## Table of films with (001) faces that contain silver with density of states near the Fermi level and surface energy

The numbers below are calculated, not measured: density of states near the Fermi level and surface energy for 8 films with (001) faces that contain silver, obtained with r2SCAN in VASP 6.6.1.

```
crystal      crystal structure    film  DOS within 0.2 eV of the Fermi level (states/eV per atom)  surface energy (J/m²)
TaAg(001)               P4/nmm  18.1 Å                                                        0.9                   4.10
AgW2(001)                 Fmmm   6.9 Å                                                        0.9                   4.03
ZrAg(001)               P4/nmm  13.1 Å                                                        1.0                   2.48
Cu6Ag(001)                C2/m  17.2 Å                                                        0.3                   1.91
Ag2Pt3(001)               C2/m   4.5 Å                                                        0.8                   1.38
CuAg(001)                 C2/m   4.3 Å                                                        0.3                   1.19
CaAg(001)                 Cmcm   4.6 Å                                                        0.4                   0.72
CuAgSn(001)             I4/mmm  12.6 Å                                                        0.3                   0.50
```

The highest surface energy in the table belongs to TaAg(001) (4.10 J/m²). The lowest belongs to CuAgSn(001) (0.50 J/m²). Looking down the columns, crystals with a higher surface energy usually also show a higher density of states near the Fermi level.

For Cu6Ag(001) and CaAg(001), the surface energy is 1.91 J/m² and 0.72 J/m², and the density of states near the Fermi level is 0.3 states/eV per atom and 0.4 states/eV per atom. Here the crystal with the higher surface energy has the lower density of states near the Fermi level, against the tendency. Splitting the table helps here: 3 crystals contain copper, with a mean surface energy of 1.20 J/m², while the others average 2.54 J/m².